# Gap between filled and empty levels, maximum shift of a host atom, defect formation energy and outward shift of the neighbours in a set of point defects in crystals that contain oxygen

The table below lists gap between filled and empty levels, maximum shift of a host atom, defect formation energy and outward shift of the neighbours for 8 point defects in crystals that contain oxygen, calculated with PBEsol in the unnamed plane-wave code.

```json
[
  {"crystal": "La2O3", "crystal structure": "Ia-3", "defect": "O vacancy, cell of 39 atoms", "gap between filled and empty levels (eV)": 0.4, "max. shift of a host atom (Å)": 0.2, "defect formation energy (eV)": 0.6, "mean outward shift of neighbours (Å)": 0.1},
  {"crystal": "CaCl2O4", "crystal structure": "–", "defect": "Cl vacancy, sheet, cell of 27 atoms", "gap between filled and empty levels (eV)": 0.5, "max. shift of a host atom (Å)": 0.7, "defect formation energy (eV)": 1.0, "mean outward shift of neighbours (Å)": -0.4},
  {"crystal": "InAgSe2O8", "crystal structure": "C2/m", "defect": "O vacancy (site 3 of 3), cell of 35 atoms", "gap between filled and empty levels (eV)": 0.9, "max. shift of a host atom (Å)": 0.4, "defect formation energy (eV)": 1.2, "mean outward shift of neighbours (Å)": -0.2},
  {"crystal": "V2Mn2O7", "crystal structure": "C2/m", "defect": "Mn vacancy, cell of 32 atoms", "gap between filled and empty levels (eV)": 0.0, "max. shift of a host atom (Å)": 0.6, "defect formation energy (eV)": 1.6, "mean outward shift of neighbours (Å)": 0.4},
  {"crystal": "SnSiO4", "crystal structure": "Cmmm", "defect": "O vacancy (4-fold site), cell of 23 atoms", "gap between filled and empty levels (eV)": 2.3, "max. shift of a host atom (Å)": 0.8, "defect formation energy (eV)": 3.6, "mean outward shift of neighbours (Å)": -0.2},
  {"crystal": "Ca3SnO", "crystal structure": "Pm-3m", "defect": "Sn vacancy, cell of 34 atoms", "gap between filled and empty levels (eV)": 0.0, "max. shift of a host atom (Å)": 0.1, "defect formation energy (eV)": 4.2, "mean outward shift of neighbours (Å)": 0.1},
  {"crystal": "GeSnO4", "crystal structure": "P2/c", "defect": "Ge vacancy, cell of 23 atoms", "gap between filled and empty levels (eV)": 0.0, "max. shift of a host atom (Å)": 0.2, "defect formation energy (eV)": 11.9, "mean outward shift of neighbours (Å)": 0.1},
  {"crystal": "LiLa2FeO6", "crystal structure": "R-3", "defect": "La vacancy, cell of 39 atoms", "gap between filled and empty levels (eV)": 0.0, "max. shift of a host atom (Å)": 0.2, "defect formation energy (eV)": 12.8, "mean outward shift of neighbours (Å)": 0.1}
]
```

Broadly, a larger outward shift of the neighbours comes with a smaller gap between filled and empty levels in this table, although the pattern is not strict. For the O vacancy in SnSiO4 and the Cl vacancy in CaCl2O4 the order is different: the O vacancy in SnSiO4 has the larger outward shift of the neighbours (-0.2 Å versus -0.4 Å), while its gap between filled and empty levels (2.3 eV) is larger than that of the Cl vacancy in CaCl2O4 (0.5 eV). For the defect energies, the defects are neutral and the pure elements serve as the source and sink of atoms.